## Computed density and lattice parameter a of crystals of space group R3m that contain nitrogen

The following density and lattice parameter a of 11 crystals of space group R3m that contain nitrogen were calculated with the unnamed code at the r2SCAN+SOC level. Mean atomic masses are taken from the formulas, not from the calculations.

```
crystal  density (g/cm³)   a (Å)  mean atomic mass (u)
AgCSN               3.04  4.2470                    41
MgZnIN              5.59  3.4959                    58
In2PN               5.60  3.8375                    69
ZrNbCN              7.43  3.2077                    53
ZrHfCN              9.98  3.2629                    74
TaNbCN             11.29  3.1435                    75
ZnAlSeN             4.94  3.4339                    46
TaMoCN             11.62  3.1170                    76
In2SbN              6.29  3.9608                    91
ZrTaCN             10.62  3.1965                    75
InBN2               6.05  3.0709                    38
```

The lattice parameter a of AgCSN, 4.2470 Å, is the largest lattice parameter a listed, while that of InBN2, 3.0709 Å, is the smallest lattice parameter a. As a rule, though not strictly, the lattice parameter a falls as the density rises in this table. ZrHfCN and InBN2 go against this tendency: ZrHfCN has the higher density (9.98 g/cm³ against 6.05 g/cm³), yet its lattice parameter a is larger (3.2629 Å against 3.0709 Å). The 3 crystals that contain tantalum have a mean lattice parameter a of 3.1523 Å, the others one of 3.5646 Å.

Whether all of these crystals can be made is beyond what such calculations show. A few exist only as computed structures.